# Calculated lattice parameter b, density and lattice parameter a for crystals of space group Pc that contain tin

I calculated the lattice parameter b, density and lattice parameter a of 7 crystals of space group Pc that contain tin with PET-OMAD-S in UPET, and the results are in the table below.

| crystal | b (Å) | density (g/cm³) | a (Å) |
|---|---|---|---|
| La2ZnPd2Sn | 5.66 | 8.11 | 6.1363 |
| Zn2SiSnN4 | 6.52 | 5.88 | 5.2576 |
| Mg2SiSnN4 | 5.61 | 4.26 | 5.2541 |
| Ga4SnSe7 | 6.68 | 5.02 | 7.5670 |
| SnSiO4 | 5.30 | 3.39 | 5.2440 |
| Mg2GeSnN4 | 6.77 | 4.78 | 5.3408 |
| Cd2Sn2AsP3 | 8.39 | 5.07 | 7.2034 |

There is a general tendency for the lattice parameter a and the lattice parameter b to rise together, though not in every case. Compare La2ZnPd2Sn and Zn2SiSnN4: the lattice parameter a is larger for La2ZnPd2Sn (6.1363 Å, against 5.2576 Å), but the lattice parameter b is smaller (5.66 Å, against 6.52 Å).

If you separate the 3 crystals that contain silicon from the others, the mean lattice parameter a comes to 5.2519 Å for them and 6.5619 Å for the rest. Ga4SnSe7 has the largest lattice parameter a in the table, 7.5670 Å, and SnSiO4 the smallest, 5.2440 Å.